## Crystals that contain aluminium compared by density and volume per atom

We calculated the density and volume per atom for 16 crystals that contain aluminium, using PBEsol in VASP, and collected the results in the table that follows. The mean atomic mass isn't a result of the calculations. It follows directly from the formula.

```
crystal               density (g/cm³)  volume per atom (Å³)  mean atomic mass (u)
AlW2 (Fmmm)                    14.216                 15.37                   132
Hf3Al5 (Pmmm)                   7.903                 17.61                    84
Al2In4SbP5 (Cm)                 4.377                 24.97                    66
Al3GaSe6 (R-3)                  4.886                 21.23                    62
AlCuMo (Imma)                   7.746                 13.33                    62
AlSbP2Br2 (P2/m)                4.392                 23.35                    62
Al4Ni2CuIr (Pmm2)               7.994                 12.49                    60
AlCdSbS4 (I-4)                  3.761                 24.56                    56
AlCo3 (Pmmn)                    7.746                 10.92                    51
AlInP2 (P4/mmm)                 4.616                 18.32                    51
Nd2AlGaO6 (R-3)                 7.344                 10.88                    48
Al4CoNi3 (P4/mmm)               6.124                 11.62                    43
ScAl2BiO6 (P4_2/mcm)            6.668                 10.06                    40
Al2GaAsN4 (P-42m)               4.470                 11.82                    32
YScAl2N4 (P4mm)                 4.638                 10.91                    30
Al5B3N8 (Cm)                    3.346                  8.67                    17
```

Looking across the table, a higher mean atomic mass tends to come with a larger volume per atom. An exception is AlW2: its mean atomic mass is higher than that of AlCdSbS4 (132 u against 56 u), yet its volume per atom is smaller (15.37 Å³ against 24.56 Å³). The 3 crystals that contain antimony have a mean volume per atom of 24.29 Å³, while the others average 13.33 Å³. If you run down the column, Al2In4SbP5 has the largest volume per atom at 24.97 Å³, and Al5B3N8 has the smallest at 8.67 Å³.